### Films with (11-20) faces: computed mean nearest-neighbour distance and surface energy

This entry collects mean nearest-neighbour distance and surface energy of 9 films with (11-20) faces, each obtained with PET-MAD-S 1.6 in UPET.

| crystal | crystal structure | film | mean nearest-neighbour distance (Å) | surface energy (J/m²) |
|---|---|---|---|---|
| AlCuTe2(11-20) | R-3m | 4.0 Å | 2.47 | 0.05 |
| CdHgTeSe(11-20) | P3m1 | 9.1 Å | 2.67 | 0.20 |
| NaS(11-20) | P6_3/mmc | 8.9 Å | 2.46 | 0.48 |
| SiGe2Pb(11-20) | R3m | 4.2 Å | 2.45 | 0.69 |
| AgAu(11-20) | WC type | 7.1 Å | 2.79 | 1.07 |
| AuPd(11-20) | R-3m | 7.2 Å | 2.76 | 1.44 |
| ScAl2InN4(11-20) | P3m1 | 6.6 Å | 1.91 | 1.58 |
| W2MoN3(11-20) | P-6m2 | 7.1 Å | 2.11 | 2.07 |
| PtRh(11-20) | R-3m | 8.3 Å | 2.63 | 2.35 |

Among these crystals, the highest surface energy belongs to PtRh(11-20) and the lowest surface energy to AlCuTe2(11-20). In this set, mean nearest-neighbour distances and surface energies vary without any clear connection.